### Table of band gap and volume per atom for crystals of space group C2/m that contain oxygen

For 12 crystals of space group C2/m that contain oxygen we calculated band gap and volume per atom with rev-vdW-DF2, using VASP 6.6.1, and collected the results in the table. The column for mean atomic mass is taken from the formula, not from the calculations.

```
crystal   band gap (eV)  volume per atom (Å³)  mean atomic mass (u)
Pb2OF2             2.87                 20.40                    94
Sb2AsO2            0.00                 19.92                    70
Sn2OF2             2.44                 18.67                    58
Ge2OF2             3.25                 16.23                    40
MnBiO3             0.00                 14.34                    62
Cu3GeO4            0.00                 12.37                    41
MgGeO2             2.22                 12.20                    32
ZnGeO2             0.87                 12.01                    43
FePO3              0.32                 11.33                    27
Mn2CN2O2           0.00                 10.23                    26
Si3SnO8            3.23                  8.95                    28
Si3GeO8            3.60                  8.38                    24
```

- The volume per atom and the mean atomic mass tend to rise together: a larger volume per atom usually comes with a higher mean atomic mass.
- Compare Ge2OF2 with ZnGeO2. With 16.23 Å³, Ge2OF2 has a larger volume per atom than ZnGeO2 (12.01 Å³), and still its mean atomic mass of 40 u is lower than that of ZnGeO2, which is 43 u.
- For the 3 crystals that contain fluorine, the mean volume per atom is 18.43 Å³. For all other crystals it is 12.19 Å³.